None of the numbers in this table were measured. They are the distance to the site's neighbours and substitution energy of 14 point defects in crystals that contain aluminium, computed with SevenNet-0 in SevenNet 0.13.0.

| crystal | crystal structure | defect | mean distance to neighbours (Å) | substitution energy (eV) |
|---|---|---|---|---|
| GaAlP2 | P-4m2 | Mg-doped, cell of 32 atoms | 2.503 | 0.11 |
| Al6O | R-3m | N-doped, cell of 28 atoms | 1.789 | 2.97 |
| AlGaCu2O4 | P-3m1 | Na-doped, cell of 32 atoms | 2.077 | -0.88 |
| La2Al7Cu | P4mm | Fe-doped, cell of 40 atoms | 2.350 | 0.34 |
| ScAlIn2N4 | P2/m | Sn-doped, −1% biaxial strain in the (001) plane, cell of 32 atoms | 2.223 | 0.72 |
| Al3Pt2 | P-3m1 | Sn-doped, −0.8% biaxial strain in the (0001) plane, cell of 45 atoms | 2.923 | 1.20 |
| Al2SiO5 | Pnma | In-doped, cell of 32 atoms | 2.003 | 4.84 |
| LaAlO3 | R-3c | Sc-doped, cell of 40 atoms | 2.055 | -0.70 |
| AlGaInN3 | P3m1 | Cd-doped, cell of 36 atoms | 2.188 | 1.61 |
| AlInS3 | R32 | Ge-doped, cell of 30 atoms | 2.553 | 2.07 |
| AlIn | R-3m | Ga-doped, cell of 32 atoms | 3.059 | -0.25 |
| ZrAl3 | Cu3Au type | Lu-doped, cell of 32 atoms | 2.938 | 0.49 |
| Al3InO6 | R3 | Cd-doped, cell of 40 atoms | 2.306 | 2.00 |
| GaAl3N4 | Pmc2_1 | Sc-doped, cell of 32 atoms | 2.056 | 0.11 |

No crystal here exceeds In-doped Al2SiO5 in substitution energy, which reaches 4.84 eV, and none falls below Na-doped AlGaCu2O4, at -0.88 eV. Knowing the substitution energy of a crystal here tells us little about its distance to the site's neighbours.